We look at 8 crystals of space group P-43m that contain arsenic in this table. The lattice parameter a and density were calculated with PET-MAD-S 1.6+D3(BJ), using UPET. Mean atomic mass comes straight from the chemical formula, not from the calculations.

| crystal | a (Å) | density (g/cm³) | mean atomic mass (u) |
|---|---|---|---|
| In4Sb3As | 6.396 | 5.709 | 112 |
| In4SbAs3 | 6.180 | 5.668 | 101 |
| GaIn3As4 | 5.966 | 5.583 | 89 |
| Ga3InAs4 | 5.754 | 5.436 | 78 |
| Al4SbAs3 | 5.780 | 3.908 | 57 |
| GaAl3As4 | 5.651 | 4.145 | 56 |
| Al4As3P | 5.603 | 3.433 | 45 |
| Al4AsP3 | 5.500 | 2.753 | 34 |

The largest lattice parameter a belongs to In4Sb3As (6.396 Å). The smallest lattice parameter a belongs to Al4AsP3 (5.500 Å). In most cases a higher mean atomic mass goes with a larger lattice parameter a. Ga3InAs4 and Al4SbAs3 break the pattern. Ga3InAs4 has the higher mean atomic mass, at 78 u against 57 u. Its lattice parameter a, 5.754 Å, is smaller than the 5.780 Å of Al4SbAs3. The 4 crystals that contain indium have a mean lattice parameter a of 6.074 Å. For the others the mean is 5.633 Å.